## Calculated change in volume per atom, density of states near the Fermi level and distance to the site's neighbours for point defects in crystals that contain silver

This table collects calculated change in volume per atom, density of states near the Fermi level and distance to the site's neighbours for 6 point defects in crystals that contain silver. The calculations used r2SCAN and were carried out in VASP 6.6.1.

| crystal | crystal structure | defect | change in volume (%) | DOS within 0.4 eV of the Fermi level (states/eV per atom) | mean distance to neighbours (Å) |
|---|---|---|---|---|---|
| Ag2F | CdI2 type | 25% Na | 2.576 | 0.110 | 2.130 |
| NiAg2Sn | P4/nmm | 12.5% Cd | 1.527 | 0.413 | 2.924 |
| Al5Ag | C2/m | Sn-doped, cell of 36 atoms | 1.778 | 0.342 | 2.937 |
| TiAg | P4/nmm | 6.25% In | 0.827 | 0.511 | 2.949 |
| AlAg | P3m1 | Pb-doped, cell of 32 atoms | 2.137 | 0.330 | 2.981 |
| Zr2Ag | I4/mmm | 11.1% In | 1.089 | 0.720 | 3.135 |

The density of states near the Fermi level ranges from 0.110 states/eV per atom for Ag2F with 25% Na to 0.720 states/eV per atom for Zr2Ag with 11.1% In. In general, a larger change in volume per atom goes with a lower density of states near the Fermi level in this table. The tendency does not hold for Zr2Ag with 11.1% In and TiAg with 6.25% In. Although Zr2Ag with 11.1% In has a larger change in volume per atom (1.089 % against 0.827 %), its density of states near the Fermi level is higher (0.720 states/eV per atom against 0.511 states/eV per atom).